For 17 crystals that contain rubidium, the minimum direct gap and effective hole mass given below were calculated with PBEsol using VASP. Mean atomic mass is fixed by the formula and needs no calculation.

| crystal | minimum direct gap (eV) | hole mass (mₑ) | mean atomic mass (u) |
|---|---|---|---|
| CsRbAgAsCl6 (F-43m) | 2.226 | 0.36 | 61.39 |
| CsRbAgBiCl6 (F-43m) | 2.668 | 0.39 | 74.79 |
| Rb2YTe2F (Cmmm) | 1.259 | 0.51 | 89.01 |
| Rb2Y2S3O (Pm) | 2.124 | 0.63 | 57.62 |
| CsRb3H4 (Pm-3m) | 2.242 | 0.72 | 49.17 |
| CsRbGe2I6 (Pm) | 2.265 | 0.72 | 112.50 |
| RbInS2 (I-42d) | 1.865 | 0.76 | 66.10 |
| RbH (rock salt) | 2.691 | 0.83 | 43.24 |
| RbBaI3 (Pnma) | 3.546 | 0.93 | 120.70 |
| Rb2Ti2Ag2PN3 (Fmm2) | 0.549 | 0.96 | 55.54 |
| RbTlO (P4/nmm) | 1.023 | 1.00 | 101.95 |
| Rb2ScInF6 (Fm-3m) | 3.626 | 1.09 | 44.47 |
| RbYBr2Cl2 (R3m) | 4.081 | 1.18 | 67.51 |
| Rb2YCuCl6 (Fm-3m) | 2.636 | 1.34 | 53.61 |
| RbPbBr3 (Pnma) | 2.789 | 1.39 | 106.48 |
| Rb4PdPt (R-3m) | 1.030 | 1.71 | 107.23 |
| Rb3LiO2 (Pn-3m) | 1.065 | 2.93 | 49.22 |

RbYBr2Cl2 has the largest minimum direct gap in the table, at 4.081 eV, and Rb2Ti2Ag2PN3 the smallest, at 0.549 eV. No consistent connection between mean atomic mass and minimum direct gap appears in the table.

The 3 crystals that contain oxygen have a mean minimum direct gap of 1.404 eV, the others one of 2.391 eV. The mean atomic mass of RbPbBr3 (106.48 u) is close to that of Rb4PdPt (107.23 u), while the minimum direct gap is 2.789 eV and 1.030 eV respectively.